Calculated elastic constant C11, longitudinal speed of sound and transverse speed of sound across crystals of space group Pa-3

For 12 crystals of space group Pa-3, the table gives the elastic constant C11, longitudinal speed of sound and transverse speed of sound that UPET 0.3.1 yields at the PET-OMat-S+D3(BJ) level.

| crystal | C11 (GPa) | longitudinal speed of sound (km/s) | transverse speed of sound (km/s) |
|---|---|---|---|
| SrTe2 | 34 | 2.573 | 0.940 |
| CaTe2 | 51 | 3.162 | 1.460 |
| TlHO2 | 162 | 4.286 | 1.948 |
| InAs | 88 | 3.778 | 2.019 |
| MgTe2 | 76 | 3.810 | 2.176 |
| BeTe2 | 88 | 3.980 | 2.274 |
| GaAs | 117 | 4.508 | 2.617 |
| LuHO2 | 237 | 5.354 | 2.739 |
| AlAs | 121 | 5.482 | 3.072 |
| InHO2 | 239 | 6.172 | 3.177 |
| ScHO2 | 295 | 8.813 | 4.794 |
| AlHO2 | 436 | 10.580 | 6.313 |

Of all entries, AlHO2 has the highest elastic constant C11, at 436 GPa, and SrTe2 has the lowest, at 34 GPa. Where the longitudinal speed of sound is higher, the elastic constant C11 is usually higher too. One exception involves MgTe2 and InAs. The longitudinal speed of sound of MgTe2 is higher (3.810 km/s against 3.778 km/s), but its elastic constant C11 is lower (76 GPa against 88 GPa). The series AlAs 121 GPa, GaAs 117 GPa, InAs 88 GPa shows a steady fall in the elastic constant C11 as the element changes down its group. The mean elastic constant C11 reaches 274 GPa among the 5 crystals that contain oxygen and 82 GPa among the rest.